This memo covers 7 crystals of the NiAs type that contain sulfur. Their lattice parameter c, mean nearest-neighbour distance and density were calculated with SevenNet using SevenNet-l3i5, and the results are tabulated below. The mean atomic mass column comes from the formula alone and involves no calculation.

| crystal | c (Å) | mean atomic mass (u) | mean nearest-neighbour distance (Å) | density (g/cm³) |
|---|---|---|---|---|
| CdS | 6.486 | 72.2 | 2.7623 | 5.7 |
| ZrS | 7.275 | 61.6 | 2.6632 | 5.7 |
| ZnS | 5.924 | 48.7 | 2.5611 | 4.8 |
| NiS | 5.202 | 45.4 | 2.3725 | 5.7 |
| MnS | 5.731 | 43.5 | 2.5625 | 4.3 |
| VS | 6.118 | 41.5 | 2.3863 | 5.2 |
| TiS | 6.474 | 40.0 | 2.4800 | 4.5 |

The mean nearest-neighbour distance ranges from 2.3725 Å for NiS to 2.7623 Å for CdS. There is a general tendency for the mean atomic mass to be higher where the mean nearest-neighbour distance is larger. This does not hold for every pair. TiS has the larger mean nearest-neighbour distance (2.4800 Å against 2.3725 Å for NiS), yet its mean atomic mass is lower: 40.0 u against 45.4 u.